We calculated density, mean nearest-neighbour distance and formation energy for 7 crystals of space group P6_3/mmc with LDA, running CP2K. The values follow. Mean atomic masses come from the formulas, not from the calculations.

| crystal | mean atomic mass (u) | density (g/cm³) | mean nearest-neighbour distance (Å) | formation energy (eV/atom) |
|---|---|---|---|---|
| MoC | 54 | 8.86 | 2.1719 | -0.08 |
| Cr2AlC | 36 | 5.67 | 2.0970 | -0.24 |
| Mg2SbSe2 | 66 | 4.55 | 2.6599 | -0.39 |
| Ti3GeC2 | 40 | 5.68 | 2.1816 | -0.96 |
| Zr2CS | 57 | 6.40 | 2.3775 | -1.59 |
| YN | 51 | 5.23 | 2.2828 | -2.02 |
| ScN | 29 | 3.81 | 2.1149 | -2.25 |

Where the mean atomic mass is higher, the mean nearest-neighbour distance is mostly larger too. MoC and Ti3GeC2 go against this tendency. The mean atomic mass of MoC is 54 u and that of Ti3GeC2 is 40 u, but the mean nearest-neighbour distance of MoC, 2.1719 Å, is smaller than that of Ti3GeC2, 2.1816 Å. At the ends of the mean nearest-neighbour distance range stand Cr2AlC, with 2.0970 Å, and Mg2SbSe2, with 2.6599 Å.

With LDA, volumes usually come out slightly too small and densities slightly too high.